For 9 crystals that contain nitrogen, density and volume per atom were calculated with UPET at the PET-OMAD-S level, and the results are collected below. The column of mean atomic masses follows from each formula and needs no calculation.

| crystal | structure | mean atomic mass (u) | density (g/cm³) | volume per atom (Å³) |
|---|---|---|---|---|
| ZrW2MoN4 | P2/m | 76.36 | 12.23 | 10.4 |
| Ti2InN | P6_3/mmc | 56.14 | 6.66 | 14.0 |
| Y2InN3 | I4/mmm | 55.78 | 6.72 | 13.8 |
| YScInN3 | C2/m | 48.45 | 6.32 | 12.7 |
| ZnGeN2 | Pna2_1 | 41.51 | 6.09 | 11.3 |
| Ga3AlN4 | Cm | 36.52 | 5.44 | 11.2 |
| Mg4HfSi2SnN8 | P1 | 35.17 | 4.82 | 12.1 |
| Si3Ge2SnN8 | C2 | 32.88 | 4.95 | 11.0 |
| ZrSi2N4 | Pm | 29.06 | 3.99 | 12.1 |

Where the density is higher, the mean atomic mass is usually higher too. Against this trend, Y2InN3 has a higher density than Ti2InN (6.72 g/cm³ and 6.66 g/cm³), but its mean atomic mass of 55.78 u is lower than the 56.14 u of Ti2InN. For the rest of the table the mean density is 7.24 g/cm³, whereas the 3 crystals that contain silicon average 4.59 g/cm³.